For this report, 8 films with (11-20) faces were studied. Their minimum direct gap, electron affinity and ionisation energy, as calculated with vdW-DF-C09 in SIESTA, are shown in the table. For the relaxation of the crystal structures, PBE was used, a different method from the one behind these values.

| crystal | crystal structure | film | minimum direct gap (eV) | electron affinity (eV) | ionisation energy (eV) |
|---|---|---|---|---|---|
| MgZnCdO3(11-20) | P3m1 | 8.4 Å | 1.30 | 4.2 | 5.4 |
| GeSnTeSe(11-20) | R3m | 6.4 Å | 0.95 | 4.2 | 4.8 |
| TiSiC2(11-20) | P3m1 | 6.4 Å | 0.81 | 3.3 | 4.1 |
| ScGaN2(11-20) | P3m1 | 6.8 Å | 2.03 | 2.4 | 4.4 |
| Al2AsP(11-20) | P3m1 | 5.9 Å | 1.38 | 4.4 | 5.5 |
| Li4CuAgSb2(11-20) | R3m | 4.6 Å | 0.52 | 2.6 | 3.2 |
| AlInSbAs(11-20) | P3m1 | 6.6 Å | 1.10 | 4.3 | 5.1 |
| Al2Ga3As5(11-20) | R3m | 8.1 Å | 1.41 | 4.0 | 5.1 |

Looking at the electron affinity, the two ends of the range are Al2AsP(11-20) with 4.4 eV and ScGaN2(11-20) with 2.4 eV. When the crystals are compared, those with a larger electron affinity usually also show a higher ionisation energy, though there may be exceptions. GeSnTeSe(11-20) departs from this tendency: its electron affinity is larger than that of Al2Ga3As5(11-20) (4.2 eV against 4.0 eV), yet its ionisation energy is lower (4.8 eV against 5.1 eV). Taking only the 3 crystals that contain arsenic, the mean electron affinity comes out as 4.2 eV, compared with 3.3 eV for the remaining ones.